## Computed mean nearest-neighbour distance, work function and density of states near the Fermi level for a set of films with (001) faces that contain molybdenum

This table gives calculated mean nearest-neighbour distance, work function and density of states near the Fermi level for 11 films with (001) faces that contain molybdenum. The method is r2SCAN, and the program is VASP.

```
crystal         crystal structure                     film  mean nearest-neighbour distance (Å)  work function (eV)  DOS within 0.2 eV of the Fermi level (states/eV per atom)
W3Mo2(001)                   C2/m                   10.0 Å                                 2.65               3.806                                                      0.621
Mo(001)                       bcc                   11.0 Å                                 2.67               3.825                                                      0.899
WMo(001)                     Imma                   17.8 Å                                 2.70               4.732                                                      0.569
MoO2(001)                   Fd-3m                    6.1 Å                                 1.96               5.089                                                      0.349
Ta2Mo5(001)                I4/mmm                   11.1 Å                                 2.71               3.868                                                      1.369
Co2MoB4(001)                 Immm                   18.5 Å                                 1.93               5.059                                                      0.318
Nb2MoSi6(001)                C222                   13.1 Å                                 2.55               3.872                                                      0.527
Au2Pt4Mo3(001)                  –  12 Å, Au at the surface                                 2.73               5.227                                                      0.737
IrMo(001)                    Pmma                   14.4 Å                                 2.70               5.004                                                      0.824
NiRuMo(001)                  C2/m                   12.0 Å                                 2.52               4.818                                                      1.032
Pt2Mo(001)                   Immm                    4.1 Å                                 2.76               5.718                                                      1.722
```

The largest mean nearest-neighbour distance belongs to Pt2Mo(001) (2.76 Å), the smallest mean nearest-neighbour distance to Co2MoB4(001) (1.93 Å). The mean nearest-neighbour distance and the density of states near the Fermi level tend to rise together: a larger mean nearest-neighbour distance usually comes with a higher density of states near the Fermi level. Compare WMo(001) with NiRuMo(001): a larger mean nearest-neighbour distance for WMo(001) (2.70 Å against 2.52 Å) comes with a lower density of states near the Fermi level (0.569 states/eV per atom against 1.032 states/eV per atom). For Au2Pt4Mo3(001) and Pt2Mo(001), the mean nearest-neighbour distances almost match at 2.73 Å and 2.76 Å, yet the densities of states near the Fermi level are clearly apart, 0.737 states/eV per atom against 1.722 states/eV per atom.